For 11 crystals of space group I4/mmm that contain platinum, the longitudinal speed of sound, density of states near the Fermi level and Debye temperature were calculated with r2SCAN, using the unnamed code, and are collected in the following table.

```
crystal,longitudinal speed of sound (km/s),DOS within 0.2 eV of the Fermi level (states/eV per atom),elastic Debye temperature (K)
PtRhRu2,6.099,1.182,481.89
Al2Ni5Pt,5.991,0.517,478.27
PtRhIr2,5.300,1.244,401.44
MnCo5Pt2,5.139,0.535,399.34
Al4Pt,5.454,0.361,393.50
NbAl5Pt2,5.370,0.386,389.94
Pt5Rh3,4.727,1.714,315.56
LiPt8,4.334,0.895,297.16
Cu2PtRh,4.632,1.439,293.10
ZrPt8,4.353,0.885,280.25
CuPt8,4.273,1.137,270.56
```

The longitudinal speed of sound is highest for PtRhRu2 (6.099 km/s) and lowest for CuPt8 (4.273 km/s). The longitudinal speed of sound and the Debye temperature broadly rise together: the crystals with a higher longitudinal speed of sound mostly have a higher Debye temperature. Against this tendency, Al4Pt has a higher longitudinal speed of sound than PtRhIr2 (5.454 km/s against 5.300 km/s) and still a lower Debye temperature (393.50 K against 401.44 K). The tendency is also broken by NbAl5Pt2 and MnCo5Pt2. Although a higher longitudinal speed of sound is found for NbAl5Pt2 (5.370 km/s, compared with 5.139 km/s for MnCo5Pt2), its Debye temperature, 389.94 K, is lower than the 399.34 K of MnCo5Pt2. The mean longitudinal speed of sound is 5.605 km/s among the 3 crystals that contain aluminium and 4.857 km/s among the others.